# Mean nearest-neighbour distance and surface energy for a set of films with (0001) faces

In this table, 9 films with (0001) faces appear with their mean nearest-neighbour distance and surface energy. None of the numbers were measured. All were calculated with PET-MAD-S 1.6 in UPET.

```
crystal      crystal structure    film  mean nearest-neighbour distance (Å)  surface energy (J/m²)
SiO2(0001)              P3_221  18.4 Å                                 1.60                  2.527
CuS(0001)             P6_3/mmc   5.4 Å                                 2.19                  0.720
WSi2(0001)              P6_222  11.0 Å                                 2.52                  1.821
TaSi2(0001)             P6_422  10.9 Å                                 2.56                  2.252
Ti(0001)                P6/mmm   6.5 Å                                 2.68                  2.216
Pd(0001)              P6_3/mmc   6.8 Å                                 2.76                  1.542
Ag(0001)              P6_3/mmc   4.7 Å                                 2.91                  0.916
Li(0001)                   hcp   5.1 Å                                 2.97                  0.535
Pb(0001)                   hcp  17.5 Å                                 3.44                  0.312
```

Across the table, a smaller mean nearest-neighbour distance is mostly found in crystals whose surface energy is higher. Not every pair follows this. Ti(0001) has a higher surface energy than CuS(0001), 2.216 J/m² against 0.720 J/m², yet its mean nearest-neighbour distance is larger: 2.68 Å against 2.19 Å. For the crystals that contain silicon, 3 in number, the mean surface energy is 2.200 J/m². The rest come to 1.040 J/m².